### Table of density and formation energy for crystals that contain manganese

Here 15 crystals that contain manganese are compared by their density and formation energy, each value calculated with PBEsol as implemented in VASP 6.6.1.

```
crystal     structure  density (g/cm³)  formation energy (eV/atom)
TiMn2O4        spinel              4.7                       −2.09
MnSbS2Br         C2/m              4.9                       −0.53
Li4Mn4As3P       Amm2              5.0                       −0.52
VMnSi2           P2_1              5.6                       −0.52
Mn4SeS3          P3m1              3.7                       −0.31
Mn6O            P-31m              8.4                       −0.25
Mn2TeSe          R-3m              6.4                       −0.13
MnGe2          I4/mcm              7.9                       −0.12
MnAs4             P-1              6.6                       −0.12
MnFeSn4          I422              8.8                       −0.06
MnFeCo2Ni4       Pmm2              9.1                       −0.04
MnNi2          I4/mmm              9.3                        0.00
Mn3Ni2Pd         P2/m              8.4                        0.04
MnFeCo           Cmme              8.7                        0.09
Mn2Fe5Ni         Amm2              8.6                        0.11
```

Reading down the column, Mn2Fe5Ni has the highest formation energy, 0.11 eV/atom, and TiMn2O4 the lowest, −2.09 eV/atom. Next, set density against formation energy. On the whole, the crystals with a higher density are those with a higher formation energy. Compare MnFeSn4 with Mn3Ni2Pd. With 8.8 g/cm³ against 8.4 g/cm³, MnFeSn4 has the higher density, and still its formation energy is lower: −0.06 eV/atom against 0.04 eV/atom.